The values in the table below are the density, volume per atom and density of states near the Fermi level of 7 crystals that contain silver, calculated with vdW-DF3-opt2 using Quantum ESPRESSO 7.5. The mean atomic mass in the table is not a result of the calculations but follows directly from the formula.

| crystal | structure | density (g/cm³) | volume per atom (Å³) | mean atomic mass (u) | DOS within 0.2 eV of the Fermi level (states/eV per atom) |
|---|---|---|---|---|---|
| AgAu3 | I4/mmm | 16.764 | 17.30 | 174.69 | 0.277 |
| AgAu2Sn | P4/mmm | 13.387 | 19.24 | 155.13 | 0.274 |
| Ag3Hg | Cu3Au type | 11.948 | 18.21 | 131.05 | 0.276 |
| AgPd3 | I4/mmm | 11.523 | 15.39 | 106.78 | 1.413 |
| AgPd2Sn | P4/mmm | 10.737 | 16.99 | 109.86 | 0.445 |
| InAg3 | Cu3Au type | 9.931 | 18.33 | 109.61 | 0.306 |
| BeAg2PbS4 | I-42m | 5.355 | 21.71 | 70.02 | 0.431 |

Of all the crystals in the table, AgPd3 has the highest density of states near the Fermi level, at 1.413 states/eV per atom, while AgAu2Sn has the lowest, at 0.274 states/eV per atom. The mean atomic mass tends to move opposite to the density of states near the Fermi level, in the sense that crystals whose density of states near the Fermi level is higher mostly have a lower mean atomic mass.

Not every pair fits, though. AgAu3 has a density of states near the Fermi level of 0.277 states/eV per atom and AgAu2Sn one of 0.274 states/eV per atom, so AgAu3 is the one with the higher density of states near the Fermi level, and still its mean atomic mass of 174.69 u is higher than the 155.13 u of AgAu2Sn. A similar density of states near the Fermi level does not guarantee a similar mean atomic mass: AgAu3 and Ag3Hg have densities of states near the Fermi level of 0.277 states/eV per atom and 0.276 states/eV per atom but mean atomic masses of 174.69 u and 131.05 u.